Calculated values of the mean nearest-neighbour distance and band gap for 15 crystals that contain magnesium are summarized below. The calculations used PBEsol+D3(BJ) as implemented in SIESTA. The mean atomic mass is given for reference and follows from the formula, not from the calculations.

\begin{tabular}{lrrrr}
\hline
crystal & structure & mean nearest-neighbour distance (Å) & mean atomic mass (u) & band gap (eV) \\
\hline
MgCdS2O8 & Amm2 & 1.61 & 27.4 & 3.88 \\
MgGeO3 & R-3c & 1.80 & 29.0 & 2.25 \\
Mg3ZnO4 & Cmmm & 2.09 & 25.3 & 3.48 \\
Mg5Zn3O8 & I4/mmm & 2.10 & 27.9 & 2.21 \\
MgZn7O8 & Fm-3m & 2.10 & 38.1 & 1.36 \\
MgZnO2 & P4/mmm & 2.11 & 30.4 & 1.77 \\
MgSiP2 & I-42d & 2.32 & 28.6 & 1.05 \\
MgCdS2 & P3m1 & 2.45 & 50.2 & 2.13 \\
Mg2TeS & P6\_3mc & 2.52 & 52.1 & 1.58 \\
MgSe & P6\_3mc & 2.56 & 51.6 & 2.76 \\
MgCdSe2 & P3m1 & 2.57 & 73.7 & 1.54 \\
Mg5CdTe6 & Pm & 2.77 & 83.3 & 2.17 \\
MgCd5Te6 & Pm & 2.78 & 112.7 & 1.11 \\
MgTe & rock salt & 2.93 & 76.0 & 0.43 \\
SrMg2Sb2 & P-3m1 & 2.93 & 76.0 & 0.88 \\
\hline
\end{tabular}

In general, the mean nearest-neighbour distance is larger where the mean atomic mass is higher, with some exceptions. An example that departs from the trend is MgZn7O8. Its mean atomic mass of 38.1 u lies above the 28.6 u of MgSiP2, yet its mean nearest-neighbour distance is smaller: 2.10 Å against 2.32 Å. MgGeO3 and Mg5Zn3O8 also depart from the trend. Although MgGeO3 has the higher mean atomic mass of the two, 29.0 u compared with 27.9 u, its mean nearest-neighbour distance is smaller, 1.80 Å against 2.10 Å.